This table gives calculated values of the minimum direct gaps for 7 crystals that contain scandium, obtained with LDA in GPAW. The crystal structures were relaxed beforehand with r2SCAN+D3(BJ). Unlike the calculated properties, the mean atomic mass requires nothing beyond the formula.

```
crystal       structure  minimum direct gap (eV)  mean atomic mass (u)
ScH4NF4          I4/mcm                      5.9                    14
ScB5N6            P-62m                      2.2                    15
ScAlCl6              R3                      3.7                    36
ScInSe3            P3m1                      0.7                    79
Sc6Te7Se2          C2/m                      1.1                    88
Sc2Sb2Te3Se3         Pm                      0.5                    95
ScSb3Te2Se4          Cm                      0.8                    98
```

ScH4NF4 has the largest minimum direct gap in the table (5.9 eV). The smallest minimum direct gap is found for Sc2Sb2Te3Se3 (0.5 eV). As a rule, a larger minimum direct gap goes with a lower mean atomic mass, though not in every case. Compare ScAlCl6 (minimum direct gap 3.7 eV, mean atomic mass 36 u) with ScB5N6 (minimum direct gap 2.2 eV, mean atomic mass 15 u). The minimum direct gap is larger for ScAlCl6, but the mean atomic mass is higher, contrary to the tendency.